# Results for crystals with the bcc structure: volume per atom and elastic constant C12

The table below lists the volume per atom and elastic constant C12 of 6 crystals with the bcc structure, which I calculated with SCAN in VASP 6.6.1.

```
crystal	volume per atom (Å³)	C12 (GPa)
Mo	15.599	159.7
Fe	11.490	170.7
Nb	18.175	140.1
Au	17.110	168.8
In	26.668	36.8
Ta	17.513	170.1
```

If we sort the table by elastic constant C12, In comes at one end with 36.8 GPa and Fe at the other with 170.7 GPa. On the whole, crystals with a higher elastic constant C12 have a smaller volume per atom, though the rule is not strict. I would point to Ta and Mo as a case that goes against this. Although Ta has the higher elastic constant C12 (170.1 GPa, compared with 159.7 GPa), its volume per atom (17.513 Å³) is larger than that of Mo (15.599 Å³).